We calculated the maximum atomic spin moment and gap between filled and empty levels of 6 point defects in crystals that contain nitrogen. The method was PBEsol+U, and the runs were done in VASP. The structures were relaxed beforehand. That was done with r2SCAN.

```
crystal   crystal structure                       defect  max. spin moment of an atom (μB)  gap between filled and empty levels (eV)
CuBC4N4               P-43m   Co-doped, cell of 40 atoms                               2.2                                      0.00
Li2MnN2               P-3m1  N vacancy, cell of 44 atoms                               3.6                                      0.00
YGa2N3                 P3m1   Zn-doped, cell of 24 atoms                               0.1                                      0.00
YSc3AlN5                 Cm   Mn-doped, cell of 30 atoms                               4.0                                      0.24
Ge3N4                 Fd-3m   Mn-doped, cell of 28 atoms                               3.2                                      1.24
MnCN2                  R-3m    P-doped, cell of 32 atoms                               4.6                                      1.87
```

Now compare the maximum atomic spin moment with the gap between filled and empty levels. Crystals whose maximum atomic spin moment is larger mostly have a larger gap between filled and empty levels too. This is a tendency, not a strict rule. Not every pair follows this. For the N vacancy in Li2MnN2, the maximum atomic spin moment is 3.6 μB, above the 3.2 μB of Mn-doped Ge3N4. But the gap between filled and empty levels of the N vacancy in Li2MnN2 is 0.00 eV, which is smaller than the 1.24 eV of Mn-doped Ge3N4.